For 8 crystals of space group Fm-3m, the table gives the band gaps as we calculate them with r2SCAN, using GPAW 26.7.0. A relaxation with PBE provides the crystal structures for these calculations. We take the mean atomic mass from the formula, not from the calculations.

\begin{tabular}{lrr}
\hline
crystal & mean atomic mass (u) & band gap (eV) \\
\hline
Sr2TaAlO6 & 48 & 4.09 \\
Ba2LaNbO6 & 60 & 3.53 \\
KLaHf2O6 & 63 & 3.18 \\
Ba2TaBiO6 & 76 & 3.02 \\
AlCu3 & 54 & 0.00 \\
Mn3Al & 48 & 0.00 \\
Sr2TiNbO6 & 41 & 0.00 \\
Nb3Au & 119 & 0.00 \\
\hline
\end{tabular}

The 5 crystals that contain oxygen have a mean band gap of 2.76 eV, the others one of 0.00 eV. For these crystals, the mean atomic mass tells us little about the band gap: the two show no clear relation.